We used VASP with r2SCAN to calculate the band gap and effective hole mass of 6 crystals of space group Pmm2 that contain oxygen. The table shows the values. Before these calculations, the structures were relaxed with PBEsol. The column for mean atomic mass is derived from the formula alone.

<table>
<tr><th>crystal</th><th>mean atomic mass (u)</th><th>band gap (eV)</th><th>hole mass (mₑ)</th></tr>
<tr><td>Hf3TiO8</td><td>59.28</td><td>3.1</td><td>1.56</td></tr>
<tr><td>ZrSnPb2O6</td><td>72.03</td><td>2.8</td><td>0.65</td></tr>
<tr><td>SrHfTiPbO6</td><td>61.72</td><td>2.8</td><td>0.56</td></tr>
<tr><td>Mg2ZnCdO4</td><td>36.30</td><td>1.9</td><td>1.28</td></tr>
<tr><td>NbAlPb2O6</td><td>63.03</td><td>1.8</td><td>0.50</td></tr>
<tr><td>Ca2TiSnO6</td><td>34.27</td><td>3.4</td><td>1.61</td></tr>
</table>

The band gap and the effective hole mass tend to rise together. For SrHfTiPbO6 and Mg2ZnCdO4 the order is not as expected. SrHfTiPbO6 has a larger band gap (2.8 eV against 1.9 eV) and a smaller effective hole mass (0.56 mₑ against 1.28 mₑ).